## Computed defect formation energy and outward shift of the neighbours for point defects in crystals that contain arsenic

Each row is one of 12 point defects in crystals that contain arsenic, with its defect formation energy and outward shift of the neighbours as calculated with SevenNet-0 in SevenNet 0.13.0.

<table>
<tr><th>crystal</th><th>crystal structure</th><th>defect</th><th>defect formation energy (eV)</th><th>mean outward shift of neighbours (Å)</th></tr>
<tr><td>Cd3As2</td><td>P4_2/nmc</td><td>As vacancy (site 2 of 3), cell of 39 atoms</td><td>1.1</td><td>−0.661</td></tr>
<tr><td>Ga4SbAs2P</td><td>Pm</td><td>Ga vacancy (next to 3 As and 1 Sb), −2.4% biaxial strain in the (001) plane, cell of 31 atoms</td><td>1.5</td><td>−0.341</td></tr>
<tr><td>Al5InAs3P3</td><td>Cm</td><td>P vacancy (site 1 of 3), cell of 23 atoms</td><td>2.7</td><td>−0.280</td></tr>
<tr><td>AlGaInAs3</td><td>Imm2</td><td>As vacancy (next to 2 Al and 2 In), cell of 29 atoms</td><td>2.2</td><td>−0.268</td></tr>
<tr><td>InB2AsP2</td><td>I-4m2</td><td>B-on-P antisite, cell of 30 atoms</td><td>1.4</td><td>−0.119</td></tr>
<tr><td>Ga6AsP5</td><td>Cm</td><td>Ga vacancy (site 6 of 6), cell of 35 atoms</td><td>1.7</td><td>−0.083</td></tr>
<tr><td>Al5Ga2As5P2</td><td>R3m</td><td>P-on-As antisite (site 4 of 5), cell of 42 atoms</td><td>−0.3</td><td>−0.078</td></tr>
<tr><td>AlGaAsP</td><td>P3m1</td><td>P-on-As antisite, cell of 36 atoms</td><td>−0.3</td><td>−0.076</td></tr>
<tr><td>Al7GaAs8</td><td>C2/m</td><td>Al-on-As antisite (site 1 of 3), cell of 32 atoms</td><td>1.1</td><td>0.047</td></tr>
<tr><td>Li2Fe2AsP</td><td>P4mm</td><td>As vacancy, cell of 23 atoms</td><td>3.2</td><td>0.090</td></tr>
<tr><td>AlGa4SbAs4</td><td>Cm</td><td>Sb-on-Ga antisite (site 1 of 4), cell of 30 atoms</td><td>1.3</td><td>0.210</td></tr>
<tr><td>ZnGeAsN</td><td>P3m1</td><td>Ge vacancy, cell of 35 atoms</td><td>1.4</td><td>0.634</td></tr>
</table>

On average, the 7 crystals that contain gallium come to a defect formation energy of 1.0 eV, while the remaining crystals average 2.0 eV. Knowing the defect formation energy of one of these crystals wouldn't let us guess its outward shift of the neighbours with any confidence. Every defect is neutral. Its energy is for atoms exchanged with the pure elements.